This table covers 6 crystals of space group P-3m1 that contain rhodium. Its columns hold the formation energy, Grüneisen parameter and bulk modulus, which we obtain from PET-OMAD-S calculations in UPET.

```
crystal   formation energy (eV/atom)  Grüneisen parameter at 300 K  bulk modulus (GPa)
Sc3AuRh2                      -0.904                         2.116                 129
Sc3Au2Rh                      -0.855                         1.895                 118
BeAl2Rh3                      -0.952                         1.837                 193
Al3Rh2Ru                      -0.982                         1.812                 195
Al3RhRu2                      -0.815                         1.816                 200
Be2AlRh3                      -0.776                         1.831                 198
```

The bulk modulus is highest for Al3RhRu2 and lowest for Sc3Au2Rh: 200 GPa against 118 GPa. Crystals with a higher bulk modulus mostly have a smaller Grüneisen parameter. The tendency fails for Sc3AuRh2 against Sc3Au2Rh: the bulk modulus of Sc3AuRh2 is higher (129 GPa versus 118 GPa), and still its Grüneisen parameter is larger (2.116 versus 1.895).